Density of states near the Fermi level and mean nearest-neighbour distance for a set of films that contain carbon

The table below lists density of states near the Fermi level and mean nearest-neighbour distance for 11 films that contain carbon. All values were calculated with PBE in Quantum ESPRESSO 7.5.

| crystal | crystal structure | film | DOS within 0.2 eV of the Fermi level (states/eV per atom) | mean nearest-neighbour distance (Å) |
|---|---|---|---|---|
| Nb2SiC(110) | P4/mmm | 9.7 Å | 0.522 | 2.29 |
| ZrHf2CN2(001) | I4/mmm | 20.8 Å | 0.244 | 2.26 |
| ZrTa2C3(001) | – | 13 Å, Zr at the surface | 0.306 | 2.23 |
| Zr4TiC5(100) | C2/m | 19.0 Å | 0.304 | 2.23 |
| Hf3Nb2C5(001) | – | 12 Å, Nb at the surface | 0.175 | 2.19 |
| Ta3Nb2C5(001) | – | 11 Å, Nb at the surface | 0.336 | 2.19 |
| Nb2C(10-10) | CdI2 type | 10.9 Å | 0.696 | 2.16 |
| ZrTiW2C4(010) | C2/m | 7.8 Å | 0.499 | 2.10 |
| TiNbCN(11-20) | R3m | 9.3 Å | 0.373 | 2.09 |
| ScTiCN(11-20) | R3m | 7.8 Å | 0.265 | 2.09 |
| TaVC2(11-20) | R-3m | 9.2 Å | 0.472 | 2.08 |

The mean nearest-neighbour distance is largest for Nb2SiC(110) (2.29 Å) and smallest for TaVC2(11-20) (2.08 Å). Here the mean nearest-neighbour distance and the density of states near the Fermi level appear largely unrelated.